# Maximum zone-centre phonon frequency without LO shift, volume per atom and minimum optical phonon frequency of crystals that contain zinc from calculation

Calculations with revPBE in SIESTA 5.4.2 supplied the maximum zone-centre phonon frequency without LO shift, volume per atom and minimum optical phonon frequency shown here for 8 crystals that contain zinc.

<table>
<tr><th>crystal</th><th>structure</th><th>max. phonon at Γ, no LO shift (cm⁻¹)</th><th>volume per atom (Å³)</th><th>min. optical phonon at Γ (cm⁻¹)</th></tr>
<tr><td>ZnSnAs2</td><td>I-42d</td><td>216</td><td>27.8</td><td>55.00</td></tr>
<tr><td>ZnIr2B2</td><td>I4/mmm</td><td>700</td><td>11.5</td><td>129.27</td></tr>
<tr><td>Cu2ZnSnS4</td><td>I-4</td><td>315</td><td>21.4</td><td>68.21</td></tr>
<tr><td>ZnF2</td><td>P4_2/mnm</td><td>477</td><td>12.7</td><td>45.00</td></tr>
<tr><td>TaZn2</td><td>cubic Laves</td><td>350</td><td>15.2</td><td>104.76</td></tr>
<tr><td>Zn2SeS</td><td>Pmn2_1</td><td>290</td><td>23.1</td><td>69.73</td></tr>
<tr><td>ZnGeN2</td><td>P3m1</td><td>726</td><td>12.4</td><td>115.57</td></tr>
<tr><td>ZnAl2Pd</td><td>Heusler</td><td>223</td><td>15.3</td><td>76.85</td></tr>
</table>

Crystals with a larger volume per atom mostly have a lower maximum zone-centre phonon frequency without LO shift, though there are exceptions. Cu2ZnSnS4 and ZnAl2Pd run against this tendency: Cu2ZnSnS4 has the larger volume per atom of the two (21.4 Å³ against 15.3 Å³), yet its maximum zone-centre phonon frequency without LO shift is higher (315 cm⁻¹ against 223 cm⁻¹). ZnSnAs2 has the largest volume per atom in the table, at 27.8 Å³, and ZnIr2B2 the smallest, at 11.5 Å³. Volumes from revPBE are usually slightly larger than measured ones, which makes densities slightly too low.